# Crystals that contain selenium, with calculated mean nearest-neighbour distance, band gap and density of states near the Fermi level

This page collects calculated values of mean nearest-neighbour distance, band gap and density of states near the Fermi level for 15 crystals that contain selenium. All calculations were carried out in VASP with r2SCAN+rVV10.

| crystal | mean nearest-neighbour distance (Å) | band gap (eV) | DOS within 0.2 eV of the Fermi level (states/eV per atom) |
|---|---|---|---|
| TiPtSe4 (C2/m) | 2.5357 | 0.00 | 0.103 |
| HgGeSe (P3m1) | 2.7483 | 0.00 | 0.147 |
| ZnGeSe2 (P4mm) | 2.5468 | 0.00 | 0.180 |
| TiMoSe4 (P-3m1) | 2.5452 | 0.00 | 0.309 |
| ZrWTeSe3 (P3m1) | 2.6508 | 0.00 | 0.360 |
| NbWSe2S2 (Pm) | 2.4582 | 0.00 | 0.370 |
| NbWSe4 (Cm) | 2.5463 | 0.00 | 0.445 |
| YSe (rock salt) | 2.8711 | 0.00 | 0.488 |
| NiSe (P4_2/mmc) | 2.3069 | 0.00 | 0.541 |
| PtMoTe2Se2 (Pm) | 2.5628 | 0.00 | 0.598 |
| Ni2Bi2Se3S3 (R3) | 2.4204 | 0.00 | 0.648 |
| CuSe (P4/nmm) | 2.4124 | 0.00 | 0.684 |
| Sc2GeTe2Se2 (R-3m) | 2.6697 | 0.00 | 0.686 |
| NbSe2 (R3m) | 2.6012 | 0.00 | 0.920 |
| Nb2Te2SeS (P3m1) | 2.6631 | 0.00 | 1.088 |

Within this table, knowing the density of states near the Fermi level of a crystal gives little indication of its mean nearest-neighbour distance. The mean nearest-neighbour distances range from 2.3069 Å for NiSe to 2.8711 Å for YSe.